For 6 crystals of space group P2/m that contain silver, the lattice parameter c, lattice parameter b and density were calculated with PBEsol, using CP2K 2026.2, and the results are collected in the following table.

```
crystal	c (Å)	b (Å)	density (g/cm³)
Ta3Ag	5.481	4.717	15.48
Nb3Ag	5.578	4.710	9.17
AgMo3	5.527	4.448	10.36
ZrCrAgTe4	6.987	3.989	6.62
ZrCrAgSe4	6.628	3.730	5.98
ZrCrAgS4	6.362	3.564	4.59
```

A tendency can be seen in the table: a larger lattice parameter b mostly comes with a higher density. Nb3Ag and AgMo3 form an exception: with lattice parameter b values of 4.710 Å and 4.448 Å, the density of Nb3Ag (9.17 g/cm³) is lower than that of AgMo3 (10.36 g/cm³).